### Results for crystals that contain thallium: minimum direct gap and formation energy

For 10 crystals that contain thallium, the table gives the minimum direct gap and formation energy as we calculate them with PBEsol, using VASP.

```
crystal,structure,minimum direct gap (eV),formation energy (eV/atom)
LaTa2TlO7,P4/mmm,2.28,-2.82
ScInTl2F6,Fm-3m,2.23,-2.56
TaTlO3,Pbcm,3.06,-2.10
Cs2GaTlCl6,Fm-3m,2.91,-1.52
GaTlBi2O6,P-6m2,1.92,-1.23
NaTlO2,R-3m,0.74,-1.15
Tl2Pb3O5F2,I4/mmm,1.41,-1.09
InTlS2,R-3m,1.02,-0.54
ZnTl2GeSe4,I-42m,0.22,-0.41
Tl2SnAs2S6,P-3,1.15,-0.31
```

The minimum direct gap tends to fall as the formation energy rises: where the formation energy is higher, the minimum direct gap is mostly smaller. The tendency does not hold for TaTlO3 and LaTa2TlO7. Although TaTlO3 has the higher formation energy of the two, -2.10 eV/atom against -2.82 eV/atom, its minimum direct gap of 3.06 eV is larger than the 2.28 eV of LaTa2TlO7. The formation energy is highest for Tl2SnAs2S6, at -0.31 eV/atom, and lowest for LaTa2TlO7, at -2.82 eV/atom.